**Ionisation energy, electron affinity and maximum atomic spin moment of single layers**

For 7 single layers, the ionisation energy, electron affinity and maximum atomic spin moment were calculated with r2SCAN in VASP 6.6.1 and are given in the table. Structure relaxation had been done separately with PBEsol.

| crystal | ionisation energy (eV) | electron affinity (eV) | max. spin moment of an atom (μB) |
|---|---|---|---|
| NiSnBr4 | 5.907 | 4.96 | 1.5 |
| VClO | 5.650 | 5.53 | 1.9 |
| Na2ReI3Br3 | 6.571 | 4.88 | 2.5 |
| Na2ReBr6 | 6.818 | 4.91 | 2.5 |
| MgFeBr3Cl | 5.599 | 5.12 | 3.6 |
| MnFeP2Te6 | 4.742 | 4.53 | 4.2 |
| MnPS3 | 5.364 | 5.00 | 4.4 |

A higher ionisation energy mostly goes with a smaller maximum atomic spin moment in this table. An exception appears when Na2ReBr6 is compared with NiSnBr4. With an ionisation energy of 6.818 eV against 5.907 eV, Na2ReBr6 has the higher ionisation energy, while its maximum atomic spin moment (2.5 μB) is larger than that of NiSnBr4 (1.5 μB).